## Static permittivity, shear modulus and electronic permittivity across a set of crystals of four elements

For this report, 6 crystals of four elements were studied. Their static permittivity, shear modulus and electronic permittivity, as calculated with PBE in the unnamed plane-wave code, are shown in the table.

```json
[
  {"crystal": "MgBe3Te2S2 (R3m)", "static relative permittivity": 8.8, "shear modulus (GPa)": 33.6, "electronic relative permittivity": 6.01},
  {"crystal": "Mg2SiSnN4 (I-4)", "static relative permittivity": 9.7, "shear modulus (GPa)": 77.1, "electronic relative permittivity": 5.30},
  {"crystal": "Zn4Si3GeN8 (P1)", "static relative permittivity": 10.0, "shear modulus (GPa)": 83.9, "electronic relative permittivity": 5.18},
  {"crystal": "ScAlGa4N6 (Cm)", "static relative permittivity": 11.2, "shear modulus (GPa)": 84.3, "electronic relative permittivity": 5.94},
  {"crystal": "YScInN3 (P3m1)", "static relative permittivity": 51.9, "shear modulus (GPa)": 95.2, "electronic relative permittivity": 9.35},
  {"crystal": "Y2Sc3AlN6 (C2)", "static relative permittivity": 52.4, "shear modulus (GPa)": 107.7, "electronic relative permittivity": 9.99}
]
```

Y2Sc3AlN6 has the highest shear modulus in the table (107.7 GPa), while the lowest shear modulus belongs to MgBe3Te2S2 (33.6 GPa). Sorting the crystals by shear modulus gives exactly the same order as sorting them by static permittivity, with no exception. A mean shear modulus of 95.7 GPa is found for the 3 crystals that contain scandium, while the other crystals have a mean of 64.9 GPa.